# Crystals of space group Pmmm that contain nitrogen: density and lattice parameter a

This table covers 9 crystals of space group Pmmm that contain nitrogen. Its columns give the density and lattice parameter a, computed with PBEsol using VASP 6.6.1. The mean atomic mass is not a calculated result. It follows directly from the formula.

```json
[
  {"crystal": "Cd2Co3Ni3N2", "density (g/cm³)": 9.2, "mean atomic mass (u)": 60.6, "a (Å)": 3.73},
  {"crystal": "Zr5HfN6", "density (g/cm³)": 8.5, "mean atomic mass (u)": 59.9, "a (Å)": 3.21},
  {"crystal": "Y3InN4", "density (g/cm³)": 6.5, "mean atomic mass (u)": 54.7, "a (Å)": 3.41},
  {"crystal": "Nb7MoN8", "density (g/cm³)": 8.6, "mean atomic mass (u)": 53.6, "a (Å)": 3.09},
  {"crystal": "YGa2InN4", "density (g/cm³)": 7.0, "mean atomic mass (u)": 49.9, "a (Å)": 3.23},
  {"crystal": "Ga3InN4", "density (g/cm³)": 7.7, "mean atomic mass (u)": 47.5, "a (Å)": 3.06},
  {"crystal": "Zr2TiNbN4", "density (g/cm³)": 7.2, "mean atomic mass (u)": 47.4, "a (Å)": 3.13},
  {"crystal": "Sc4GaInN6", "density (g/cm³)": 5.5, "mean atomic mass (u)": 37.4, "a (Å)": 3.17},
  {"crystal": "Ti4CN3", "density (g/cm³)": 5.4, "mean atomic mass (u)": 30.7, "a (Å)": 2.99}
]
```

The lattice parameter a and the mean atomic mass tend to move together. A larger lattice parameter a usually comes with a higher mean atomic mass. There can be exceptions. Not every pair follows this. For Sc4GaInN6, the lattice parameter a is 3.17 Å, above the 3.09 Å of Nb7MoN8. But the mean atomic mass of Sc4GaInN6 is 37.4 u, which is lower than the 53.6 u of Nb7MoN8. Cd2Co3Ni3N2 has the largest lattice parameter a here, 3.73 Å. Ti4CN3 has the smallest, 2.99 Å.